# Crystals of space group P-62m: minimum optical phonon frequency, formation energy, volume per atom and maximum zone-centre phonon frequency without LO shift

We consider 11 crystals of space group P-62m. Their minimum optical phonon frequency, formation energy, volume per atom and maximum zone-centre phonon frequency without LO shift were calculated with MACE at the MACE-MPA-0 level and are listed below.

```
crystal	min. optical phonon at Γ (cm⁻¹)	formation energy (eV/atom)	volume per atom (Å³)	max. phonon at Γ, no LO shift (cm⁻¹)
Mo6As5P	110	-0.2785	15.592	295
Ti3Co3Si2Pb	89	-0.4765	14.809	398
TaPdSi	85	-0.5684	14.952	368
Ti3Ir3Si2Ge	77	-0.8549	14.923	374
Ge5Sn	65	0.0157	25.251	256
CoMoGe	53	-0.1426	13.254	265
Ta2MoN3	42	-0.7764	10.994	437
Pd6Si2Ge	28	-0.6179	14.832	341
Ir6Si2Ge	-40	-0.2008	14.359	425
La10Si3Ge3	-54	-0.6430	29.331	219
MnAgP	-74	0.1059	16.441	283
```

The highest maximum zone-centre phonon frequency without LO shift is found for Ta2MoN3 and the lowest for La10Si3Ge3. On the whole, the crystals with the higher maximum zone-centre phonon frequency without LO shift are those with the smaller volume per atom. Compare TaPdSi with CoMoGe. The maximum zone-centre phonon frequency without LO shift is higher for TaPdSi (368 cm⁻¹, against 265 cm⁻¹), while the volume per atom of TaPdSi is larger (14.952 Å³, against 13.254 Å³). Negative entries in the phonon table should be read as imaginary frequencies. A structure that shows one is not stable in the form given.